This table lists the change in volume per atom and substitution energy of 10 nickel-doped crystals that contain cobalt, calculated with PET-OMat-S in UPET.

```
crystal   crystal structure                      defect  change in volume (%)  substitution energy (eV)
V3Co                  Pm-3n  Ni-doped, cell of 32 atoms                 0.154                      0.07
CoCuSi4                R-3m  Ni-doped, cell of 24 atoms                 0.840                      0.52
CsCo2As2             I4/mmm  Ni-doped, cell of 25 atoms                 0.295                      0.15
AlCo2Si2              P-3m1  Ni-doped, cell of 30 atoms                -0.743                      0.94
ZrCo2Si2             I4/mmm  Ni-doped, cell of 25 atoms                 0.082                      0.07
HfCo2           cubic Laves  Ni-doped, cell of 24 atoms                 0.149                     -0.11
YGa5Co               P4/mmm  Ni-doped, cell of 28 atoms                 0.274                     -0.05
MnFeCo6                Pmm2  Ni-doped, cell of 32 atoms                 0.183                     -0.01
Al7Co                   P-1  Ni-doped, cell of 32 atoms                 0.246                     -0.18
CoRh                WC type  Ni-doped, cell of 36 atoms                -0.002                     -0.01
```

Sorting by substitution energy doesn't bring the change in volume per atom into any clear order here. At 0.94 eV, the substitution energy of Ni-doped AlCo2Si2 is the highest substitution energy here. The lowest substitution energy is that of Ni-doped Al7Co, at -0.18 eV. The 3 crystals that contain silicon have a mean substitution energy of 0.51 eV, the others one of -0.02 eV. The defect energies are for neutral defects, with atoms taken from or given to the pure elements.